Each row of the table is one of 12 crystals of space group Cmmm, and the columns give its degree of spin polarisation near the Fermi level, maximum atomic spin moment and density of states near the Fermi level. The numbers were calculated in FLEUR MaX-R8.1 with PBEsol. All crystal structures were first relaxed with PBE, and the calculations were then done on those structures.

```
crystal   degree of spin polarisation (%)  max. spin moment of an atom (μB)  DOS within 0.2 eV of the Fermi level (states/eV per atom)
LiFeH4                                 86                               1.7                                                      0.435
Fe3Co2Ni                               72                               2.8                                                      1.036
Ni3Pd                                  68                               0.7                                                      1.532
FeNi2                                  62                               2.8                                                      0.846
Fe5CuPt2                               57                               2.8                                                      0.836
Co3Rh                                  57                               1.9                                                      1.324
TiTaO4                                 51                               0.4                                                      0.531
SrMn2O3                                32                               3.3                                                      0.408
VBiN2F2                                32                               0.9                                                      0.440
BaMn2O3                                29                               3.4                                                      0.365
Fe3Co                                  11                               2.5                                                      0.751
TaNiO4                                 11                               0.9                                                      0.365
```

The maximum atomic spin moment and the density of states near the Fermi level do not follow each other in any clear way here.